Computed values: surface energy and mean nearest-neighbour distance of films with (001) faces

SevenNet was used with SevenNet-0+D3(BJ) to calculate the surface energy and mean nearest-neighbour distance of 13 films with (001) faces. The table gives the results.

| crystal | crystal structure | film | surface energy (J/m²) | mean nearest-neighbour distance (Å) |
|---|---|---|---|---|
| CsI(001) | rock salt | 3.8 Å | 0.116 | 3.84 |
| RbF(001) | rock salt | 17.2 Å | 0.277 | 2.81 |
| RhAsTe(001) | P2_13 | 15.4 Å | 1.054 | 2.50 |
| ReTeS(001) | F-43m | 15.3 Å | 0.649 | 2.47 |
| TiO2(001) | I4_1/amd | 11.8 Å | 1.336 | 1.94 |
| ZrTiO4(001) | P2/c | 5.1 Å | 1.146 | 1.93 |
| ScNbO4(001) | P2/c | 5.1 Å | 1.288 | 1.92 |
| GeSnO4(001) | P2_1/c | 10.2 Å | 1.533 | 1.90 |
| GeO2(001) | rutile | 5.8 Å | 1.271 | 1.81 |
| MgSiO3(001) | Pnma | 4.8 Å | 1.618 | 1.78 |
| TiSiO4(001) | P2/c | 6.7 Å | 1.439 | 1.78 |
| SiGeO4(001) | P2_1/c | 9.4 Å | 1.858 | 1.74 |
| SiO2(001) | C2/c | 3.4 Å | 0.943 | 1.68 |

The surface energy tends to fall as the mean nearest-neighbour distance rises. It is mostly lower where the mean nearest-neighbour distance is larger. TiO2(001) is an exception. Its mean nearest-neighbour distance is larger than that of SiO2(001), 1.94 Å against 1.68 Å. Yet its surface energy is higher, 1.336 J/m² against 0.943 J/m². For CsI(001), the mean nearest-neighbour distance is 3.84 Å. No other crystal here reaches that. At the other end stands SiO2(001), with 1.68 Å.